Calculated outward shift of the neighbours, defect formation energy and maximum shift of a host atom of lithium vacancies

For 12 lithium vacancies, the table gives outward shift of the neighbours, defect formation energy and maximum shift of a host atom as calculated with PET-OMat-S in UPET.

| crystal | crystal structure | defect | mean outward shift of neighbours (Å) | defect formation energy (eV) | max. shift of a host atom (Å) |
|---|---|---|---|---|---|
| Li3Bi | P6_3/mmc | Li vacancy (9-fold site), cell of 23 atoms | -0.080 | 1.3 | 0.095 |
| LiBr | rock salt | Li vacancy, cell of 53 atoms | 0.059 | -1.2 | 0.100 |
| LiAl2Ir | Heusler | Li vacancy, cell of 31 atoms | -0.104 | 0.6 | 0.104 |
| LiF | rock salt | Li vacancy, cell of 31 atoms | 0.106 | 6.2 | 0.106 |
| LiO | P6_3/mmc | Li vacancy (site 1 of 2), cell of 31 atoms | 0.092 | 3.5 | 0.123 |
| Li3Sb | Fm-3m | Li vacancy (next to 8 Li), cell of 31 atoms | -0.146 | -0.1 | 0.146 |
| Li | bcc | Li vacancy, cell of 53 atoms | -0.208 | 0.5 | 0.208 |
| Li3Mg2 | C2/m | Li vacancy (next to 10 Li and 4 Mg), cell of 34 atoms | -0.042 | 0.6 | 0.216 |
| Li12WMoN8 | P-4m2 | Li vacancy (site 1 of 4), cell of 43 atoms | 0.108 | 2.4 | 0.241 |
| LiTaO3 | R-3 | Li vacancy, cell of 39 atoms | 0.085 | 4.2 | 0.248 |
| Li4BrCl3 | C2/m | Li vacancy (next to 1 Br and 5 Cl), +3% biaxial strain in the (001) plane, cell of 31 atoms | 0.072 | 3.4 | 0.264 |
| Li7Sn2 | Cmmm | Li vacancy (site 1 of 6), cell of 35 atoms | -0.183 | 0.3 | 0.323 |

The defect formation energy is highest for the Li vacancy in LiF and lowest for the Li vacancy in LiBr, at 6.2 eV and -1.2 eV. In most cases, the crystals with the larger outward shift of the neighbours also have the higher defect formation energy. One exception is the Li vacancy in LiBr. Its outward shift of the neighbours is larger than that of the Li vacancy in LiAl2Ir, 0.059 Å against -0.104 Å, but its defect formation energy is lower, -1.2 eV against 0.6 eV. The tendency also fails for the Li vacancy in Li12WMoN8 and the Li vacancy in LiTaO3: with 0.108 Å against 0.085 Å, the Li vacancy in Li12WMoN8 has a larger outward shift of the neighbours, while its defect formation energy of 2.4 eV is lower than the Li vacancy in LiTaO3's 4.2 eV. For the Li vacancy in LiF, outward shift of the neighbours 0.106 Å and defect formation energy 6.2 eV, for the Li vacancy in Li12WMoN8, 0.108 Å and 2.4 eV: close in outward shift of the neighbours, clearly apart in defect formation energy.